This table holds calculated elastic constant C13, density, elastic constant C33 and elastic constant C12 for 9 crystals of space group P6_3/mmc. The method was PET-OMat-S, and the program was UPET.

```json
[
  {"crystal": "TiRe2", "C13 (GPa)": 200.8, "density (g/cm³)": 14.20, "C33 (GPa)": 374, "C12 (GPa)": 227.42},
  {"crystal": "AlMo3C2", "C13 (GPa)": 168.1, "density (g/cm³)": 7.55, "C33 (GPa)": 346, "C12 (GPa)": 116.55},
  {"crystal": "Nb2BP", "C13 (GPa)": 126.0, "density (g/cm³)": 6.60, "C33 (GPa)": 394, "C12 (GPa)": 105.06},
  {"crystal": "HfNb2C", "C13 (GPa)": 91.0, "density (g/cm³)": 9.56, "C33 (GPa)": 271, "C12 (GPa)": 200.87},
  {"crystal": "SrNiS3", "C13 (GPa)": 30.1, "density (g/cm³)": 3.96, "C33 (GPa)": 87, "C12 (GPa)": 46.96},
  {"crystal": "Ac3Ge", "C13 (GPa)": 26.6, "density (g/cm³)": 8.91, "C33 (GPa)": 57, "C12 (GPa)": 39.00},
  {"crystal": "La2Sn", "C13 (GPa)": 22.9, "density (g/cm³)": 6.84, "C33 (GPa)": 88, "C12 (GPa)": 45.54},
  {"crystal": "Na3P", "C13 (GPa)": 6.6, "density (g/cm³)": 1.76, "C33 (GPa)": 57, "C12 (GPa)": 18.94},
  {"crystal": "Ba3NaP", "C13 (GPa)": 3.2, "density (g/cm³)": 2.81, "C33 (GPa)": 30, "C12 (GPa)": 7.12}
]
```

The highest density is that of TiRe2, at 14.20 g/cm³, and the lowest is that of Na3P, at 1.76 g/cm³. As a rule, though not in every case, the crystals with a higher density also have a higher elastic constant C12. The tendency fails for Ac3Ge and Nb2BP: density 8.91 g/cm³ against 6.60 g/cm³, elastic constant C12 39.00 GPa against 105.06 GPa. The crystal with the higher density, Ac3Ge, has the lower elastic constant C12. The 3 crystals that contain phosphorus have a mean density of 3.72 g/cm³, the others one of 8.50 g/cm³.